This table lists the mean nearest-neighbour distance, density and formation energy of 12 crystals of space group I4mm, calculated with PBE in VASP.

```
crystal    mean nearest-neighbour distance (Å)  density (g/cm³)  formation energy (eV/atom)
In5Sn7                                  3.1125            6.266                        0.10
Al2CuMo2                                2.6737            7.001                       -0.03
Pt6SbAs                                 2.7158           16.905                       -0.12
Al3NiW                                  2.6021            7.544                       -0.17
TiWSe5                                  2.3990            3.912                       -0.20
AlCoCu                                  2.4576            6.904                       -0.21
BaNi2GePb                               2.6351            7.709                       -0.30
Pd4SiGe3                                2.5593            8.862                       -0.41
HfTiNbN3                                2.1461            9.238                       -1.51
HfTiPb2O6                               2.0678            8.936                       -2.44
Ca3HfMoO7                               2.1154            5.164                       -2.79
LaYMgO4                                 2.0800            5.753                       -3.14
```

There is a general tendency here: the formation energy is mostly higher where the mean nearest-neighbour distance is larger. BaNi2GePb doesn't follow this tendency: its mean nearest-neighbour distance is larger than that of TiWSe5 (2.6351 Å against 2.3990 Å), yet its formation energy is lower (-0.30 eV/atom against -0.20 eV/atom). The mean formation energy is -2.79 eV/atom across the 3 crystals that contain oxygen, compared with -0.32 eV/atom across the others.

Not all of these crystals are necessarily possible to make. Calculations of this kind can't tell, and some of them exist only on paper.